Point defects in crystals that contain molybdenum compared by distance to the site's neighbours and density of states near the Fermi level

This section collects distance to the site's neighbours and density of states near the Fermi level for 11 point defects in crystals that contain molybdenum. The values are results of r2SCAN calculations carried out with VASP 6.6.1.

```
crystal   crystal structure                      defect  mean distance to neighbours (Å)  DOS within 0.4 eV of the Fermi level (states/eV per atom)
Al10WMo                P312  Cd-doped, cell of 36 atoms                            2.830                                                      0.204
TiMo7                  Cmmm                    7.14% Nb                            2.752                                                      0.563
Mo2Si3Ge               Amm2                    16.7% In                            2.752                                                      0.259
ReMo3                P4/mmm                    4.17% Ta                            2.741                                                      0.751
Al5CuWMo             P4/mmm  Pt-doped, cell of 32 atoms                            2.726                                                      0.220
TaWMo2P4               Pmm2                     12.5% B                            2.419                                                      0.351
W2MoC3                P-6m2                     16.7% P                            2.415                                                      0.205
MoN                  P6_3mc  La-doped, cell of 32 atoms                            2.403                                                      0.415
WMo2C3                P-6m2                    12.5% Nb                            2.234                                                      0.235
MoSi2C3                P3m1                      25% In                            2.166                                                      0.344
HfMoN2                P-6m2                       25% V                            2.160                                                      0.415
```

No clear connection between the density of states near the Fermi level and the distance to the site's neighbours can be seen in these data.